# Calculated minimum direct gap and effective hole mass of crystals that contain oxygen

The table below lists the minimum direct gap and effective hole mass of 6 crystals that contain oxygen, as calculated with optB88-vdW in CP2K. Relaxation of the crystal structures had been carried out beforehand with PBEsol. Unlike the other columns, the mean atomic mass was taken from the formula rather than calculated.

| crystal | minimum direct gap (eV) | mean atomic mass (u) | hole mass (mₑ) |
|---|---|---|---|
| La2SeO2 (P-3m1) | 2.8 | 77.8 | 0.901 |
| LaLuO3 (P3m1) | 4.5 | 72.4 | 1.159 |
| PbTiO3 (P4mm) | 2.2 | 60.6 | 0.475 |
| Ga2O3 (R-3c) | 2.9 | 37.5 | 1.398 |
| LiNbO2 (P6_3/mmc) | 1.7 | 33.0 | 0.659 |
| LiGaO2 (P4_12_12) | 3.3 | 27.2 | 1.736 |

A larger minimum direct gap was usually found in the crystals whose effective hole mass was larger. Compared with LaLuO3, Ga2O3 had a larger effective hole mass, 1.398 mₑ against 1.159 mₑ, and yet a smaller minimum direct gap, 2.9 eV against 4.5 eV, contrary to the tendency. Of the crystals in the table, LaLuO3 had the largest minimum direct gap, at 4.5 eV, and LiNbO2 the smallest, at 1.7 eV.